### The lattice parameter a and formation energy of crystals of space group P-43m that contain arsenic

The following table summarises the lattice parameter a and formation energy obtained so far for 9 crystals of space group P-43m that contain arsenic. Every value comes from a calculation with SevenNet-l3i5, run in SevenNet 0.13.0.

\begin{tabular}{lrr}
\hline
crystal & a (Å) & formation energy (eV/atom) \\
\hline
V4Fe4Bi3As & 5.837 & 0.1182 \\
In4As3N & 5.853 & -0.0413 \\
Ga4Sb3As & 6.071 & -0.1695 \\
V4Fe4BiAs3 & 5.653 & -0.2069 \\
Al3BAs4 & 5.514 & -0.2717 \\
AlIn3As4 & 6.076 & -0.2974 \\
Ga4As3P & 5.680 & -0.3676 \\
Ga4AsP3 & 5.555 & -0.4014 \\
Na3AsS4 & 6.943 & -0.7429 \\
\hline
\end{tabular}

Of all the entries, Na3AsS4 shows the largest lattice parameter a, namely 6.943 Å, and Al3BAs4 the smallest, namely 5.514 Å. As far as this table shows, the lattice parameter a and the formation energy vary independently of each other.